### Tabulated maximum zone-centre phonon frequency without LO shift, bulk modulus and shear modulus of crystals that contain platinum

Listed below are 13 crystals that contain platinum together with their maximum zone-centre phonon frequency without LO shift, bulk modulus and shear modulus. These values were obtained from MACE-MPA-0 calculations in MACE 0.3.16.

```
crystal,structure,"max. phonon at Γ, no LO shift (cm⁻¹)",bulk modulus (GPa),shear modulus (GPa)
VNiPt,Pmmm,240.7,235.71,99.0
MnFe2CoPt8,Pmm2,201.9,235.73,98.2
Co2Ni3Pt3,Pmmm,225.8,221.72,97.0
MnFe3Ni5Pt3,Pmmm,255.3,204.62,92.2
PtIrSiGe,Pmn2_1,376.4,191.40,73.0
PdPtSi2,P2_1/m,349.0,164.02,65.7
Co3PtSi4,Amm2,367.6,165.00,65.5
Fe5NiPt2,Cmmm,217.3,178.58,65.0
MnFePd9Pt,P3m1,211.4,160.73,62.7
CaPt6PbO8,Pm-3,497.1,185.23,60.4
La2AlPtSi2,Imm2,364.4,81.36,44.5
FePtSiGe,P2_1,377.4,111.96,38.7
Ga3In5Pt4,P-43m,173.4,84.17,18.3
```

The data indicate that bulk modulus and shear modulus tend to increase together. A higher bulk modulus is mostly accompanied by a higher shear modulus. The tendency is not followed by CaPt6PbO8 and PdPtSi2. Here CaPt6PbO8 has the higher bulk modulus, 185.23 GPa compared with 164.02 GPa, while its shear modulus of 60.4 GPa is lower than the value of 65.7 GPa for PdPtSi2. The highest shear modulus in the table belongs to VNiPt (99.0 GPa). The lowest belongs to Ga3In5Pt4 (18.3 GPa).